# Crystals of 5 elements compared by mean nearest-neighbour distance and density

The table lists the mean nearest-neighbour distance and density of 12 crystals of 5 elements, calculated with PET-OMAD-S in UPET 0.3.1. The mean atomic mass is not a calculated result. It follows from the chemical formula.

```
crystal,structure,mean atomic mass (u),mean nearest-neighbour distance (Å),density (g/cm³)
YSc4Ga2InN8,C222,39.69,2.196,5.77
Y2Sc2AlIn3N8,P2,46.95,2.209,6.38
LuNbSiGeO8,I-4m2,41.38,1.764,6.10
TiTaCo2Rh2Ru2,Pmmm,94.33,2.628,11.94
AlGa2InAs3P,Pm,67.12,2.434,4.77
Mg4Cd4Te3SeS4,Imm2,71.05,2.553,4.29
BaSrScNbO6,P4/nmm,45.88,2.146,5.65
In3AgSbAsSe2,Pmm2,100.87,2.649,5.72
CdSiGeSnO7,P1,40.35,1.761,5.36
ZnGa2CdCu2S6,P1,53.06,2.292,4.54
Cs4GeSnICl11,Cm,68.88,2.677,3.63
Y6GaPbBC,P4mm,83.32,2.625,5.91
```

The mean nearest-neighbour distance ranges from 1.761 Å for CdSiGeSnO7 to 2.677 Å for Cs4GeSnICl11. Mean nearest-neighbour distance and mean atomic mass mostly change together, with larger mean nearest-neighbour distances going along with higher mean atomic masses. The trend does not always hold. YSc4Ga2InN8 has a larger mean nearest-neighbour distance than LuNbSiGeO8 (2.196 Å against 1.764 Å), yet its mean atomic mass is lower: 39.69 u compared with 41.38 u. With mean nearest-neighbour distances of 2.649 Å and 2.677 Å, In3AgSbAsSe2 and Cs4GeSnICl11 are close in mean nearest-neighbour distance. Their mean atomic masses, 100.87 u and 68.88 u, differ clearly.

These results do not establish that all of the crystals can be synthesized, and some exist only as calculated structures.